### Crystals that contain rhenium: density of states near the Fermi level and density

The table below lists density of states near the Fermi level and density for 11 crystals that contain rhenium, calculated with r2SCAN+rVV10 in VASP.

| crystal | structure | DOS within 0.2 eV of the Fermi level (states/eV per atom) | density (g/cm³) |
|---|---|---|---|
| CrReO6 | P4mm | 0.4 | 5.32 |
| ReSnTe4 | P2/m | 0.4 | 8.00 |
| ReWSeS3 | P3m1 | 0.5 | 8.18 |
| PtReS4 | C2/m | 0.5 | 7.71 |
| AgRe2 | Fmmm | 0.6 | 16.98 |
| TaReTeS3 | P3m1 | 0.7 | 8.23 |
| ReSeS | P-3m1 | 0.8 | 8.71 |
| ReTeS | P-6m2 | 0.8 | 8.96 |
| AgRe | CsCl type | 0.9 | 15.86 |
| Re2SeS3 | P3m1 | 0.9 | 8.21 |
| Re2TeSe3 | P3m1 | 1.0 | 9.29 |

The highest density in the table belongs to AgRe2 (16.98 g/cm³), the lowest to CrReO6 (5.32 g/cm³). Density tends to follow density of states near the Fermi level: the entries with a higher density of states near the Fermi level mostly show a higher density. Compare Re2SeS3 with AgRe2: density of states near the Fermi level 0.9 states/eV per atom against 0.6 states/eV per atom, so Re2SeS3 has the higher density of states near the Fermi level. Its density, 8.21 g/cm³, is still lower than the 16.98 g/cm³ of AgRe2.